Crystals that contain magnesium: calculated volume per atom, Poisson's ratio, longitudinal speed of sound and shear modulus

This table collects rigid-ion Morse results for the volume per atom, Poisson's ratio, longitudinal speed of sound and shear modulus of 9 crystals that contain magnesium. I performed the calculations with LAMMPS.

| crystal | structure | volume per atom (Å³) | Poisson's ratio | longitudinal speed of sound (km/s) | shear modulus (GPa) |
|---|---|---|---|---|---|
| MgNiO2 | P-3m1 | 9.4 | 0.250 | 8.0 | 108.05 |
| MgTiO3 | C2/c | 12.0 | 0.262 | 6.2 | 40.81 |
| MgZnAl4O8 | F-43m | 9.4 | 0.331 | 8.9 | 83.64 |
| MgO | zinc blende | 12.1 | 0.386 | 7.6 | 29.96 |
| MgZnO2 | P4/nmm | 9.3 | 0.251 | 7.7 | 106.51 |
| Mg2Ti3SnO10 | Cm | 12.0 | 0.299 | 8.0 | 74.16 |
| Mg3CoO4 | Pm | 12.0 | 0.382 | 6.8 | 29.91 |
| Mg2Zr3TiO10 | Cm | 13.3 | 0.307 | 7.9 | 71.38 |
| Mg4ZnNi3O8 | P-6m2 | 11.1 | 0.363 | 6.9 | 44.06 |

A larger volume per atom mostly goes along with a lower shear modulus in this set. Compare Mg2Zr3TiO10 and Mg3CoO4. The volume per atom of Mg2Zr3TiO10 is larger (13.3 Å³ against 12.0 Å³), but its shear modulus is higher (71.38 GPa against 29.91 GPa), contrary to the tendency. Although the volume per atom of MgO (12.1 Å³) is close to that of Mg2Ti3SnO10 (12.0 Å³), their shear moduli differ markedly, at 29.96 GPa and 74.16 GPa.